### Mean nearest-neighbour distance and surface energy of films that contain rhodium

For this exercise I calculated the mean nearest-neighbour distance and surface energy of 9 films that contain rhodium with PET-OMat-S, running UPET, and collected the results in the table below.

```
crystal         crystal structure    film  mean nearest-neighbour distance (Å)  surface energy (J/m²)
PtRhO4(010)                  Cmmm   6.4 Å                               1.9741                  0.976
PdRh(10-11)                  R-3m   9.3 Å                               2.6693                  1.764
MnRh(110)               CsCl type  12.7 Å                               2.5864                  1.939
Rh3Si2(0001)                P-3m1   5.0 Å                               2.4051                  1.664
LaRh2As2(100)              P4/nmm   4.3 Å                               2.5475                  0.905
Co3Rh(311)             Cu3Au type   5.4 Å                               2.4348                  2.385
RhPb2(101)                 I4/mcm   6.6 Å                               2.7812                  0.552
FeNiRh2(11-20)              P-6m2   6.5 Å                               2.4925                  2.243
AlCo2Rh(110)                 Pmmm   8.4 Å                               2.4772                  1.559
```

Of all entries, RhPb2(101) has the largest mean nearest-neighbour distance, at 2.7812 Å, and PtRhO4(010) the smallest, at 1.9741 Å. The surface energy and mean nearest-neighbour distance columns show no clear relation to each other.